Calculated lattice parameter a, density and Fermi velocity of crystals of space group P3m1 that contain tellurium

Calculations with PBEsol in GPAW 26.7.0 gave the lattice parameter a, density and Fermi velocity of the 11 crystals of space group P3m1 that contain tellurium shown below. Unlike the other columns, the mean atomic mass requires no calculation, only the formula.

<table>
<tr><th>crystal</th><th>a (Å)</th><th>density (g/cm³)</th><th>mean atomic mass (u)</th><th>mean Fermi velocity (×10⁵ m/s)</th></tr>
<tr><td>IrTeO</td><td>3.51</td><td>11.4</td><td>112</td><td>2.461</td></tr>
<tr><td>GaAgTeSe</td><td>3.84</td><td>7.3</td><td>96</td><td>6.496</td></tr>
<tr><td>CrCuTeSe</td><td>3.88</td><td>7.2</td><td>81</td><td>3.361</td></tr>
<tr><td>MnHgTeSe</td><td>4.37</td><td>6.6</td><td>116</td><td>2.439</td></tr>
<tr><td>AlAuTe2</td><td>4.42</td><td>6.6</td><td>120</td><td>3.285</td></tr>
<tr><td>CrCdTeS</td><td>3.81</td><td>6.4</td><td>81</td><td>3.458</td></tr>
<tr><td>YAgTeO</td><td>4.00</td><td>6.3</td><td>85</td><td>3.114</td></tr>
<tr><td>ZnCuTe2</td><td>4.12</td><td>6.2</td><td>96</td><td>4.860</td></tr>
<tr><td>AgInTe2</td><td>4.55</td><td>6.0</td><td>119</td><td>2.883</td></tr>
<tr><td>CuSbTe2</td><td>4.25</td><td>6.0</td><td>110</td><td>4.163</td></tr>
<tr><td>Mn2TeS</td><td>4.10</td><td>4.5</td><td>67</td><td>1.625</td></tr>
</table>

Knowing the Fermi velocity of a crystal in this table says little about its lattice parameter a.